# Computed electronic permittivity and band gap across crystals that contain oxygen

Set: 8 crystals that contain oxygen. Quantities: electronic permittivity and band gap. Source: EV93 calculations in VASP. The crystal structures were relaxed beforehand with HSE06.

| crystal | structure | electronic relative permittivity | band gap (eV) |
|---|---|---|---|
| NbGaO4 | P2/c | 5.19 | 3.4 |
| In2CdSiO6 | R-3 | 4.32 | 1.7 |
| Y2CdSiO6 | R-3 | 4.21 | 4.0 |
| Lu2CdSiO6 | R-3 | 4.12 | 3.6 |
| Ca2SiGeO6 | Fm-3m | 3.88 | 2.5 |
| SiSn3O8 | P3m1 | 2.33 | 2.3 |
| SnSiO4 | P6_3mc | 2.16 | 3.3 |
| Si3SnO8 | P3m1 | 2.12 | 3.5 |

The band gap spans from 1.7 eV for In2CdSiO6 to 4.0 eV for Y2CdSiO6. Plotted against the electronic permittivity, the band gap shows no clear pattern.